Each of the 7 crystals of space group P4/mmm in this table comes with its density, minimum direct gap and volume per atom, as calculated with PBE in the unnamed code.

```
crystal    density (g/cm³)  minimum direct gap (eV)  volume per atom (Å³)
Sc3AlN4              4.167                     0.16                 10.85
Sc3GaN4              4.859                     0.28                 11.13
Sc3InN4              5.334                     0.37                 11.90
BaSrZr2O6            5.644                     3.52                 14.81
TaAlGe2O6            6.351                     1.33                 11.74
Ti2SnPbO6            6.944                     1.33                 12.38
Hf3SnO8              9.731                     1.67                 11.12
```

No crystal in the table exceeds the minimum direct gap of BaSrZr2O6, at 3.52 eV, and none falls below that of Sc3AlN4, at 0.16 eV. There is a clear tendency here for a higher density to come with a larger minimum direct gap. Ti2SnPbO6 and BaSrZr2O6 go against this trend. Ti2SnPbO6 has the higher density (6.944 g/cm³ against 5.644 g/cm³), yet its minimum direct gap is smaller, at 1.33 eV against 3.52 eV. Down the group, the minimum direct gap climbs steadily: Sc3AlN4 0.16 eV, Sc3GaN4 0.28 eV, Sc3InN4 0.37 eV. Averaged over the 4 crystals that contain oxygen, the minimum direct gap is 1.96 eV. Averaged over all the others, it is 0.27 eV.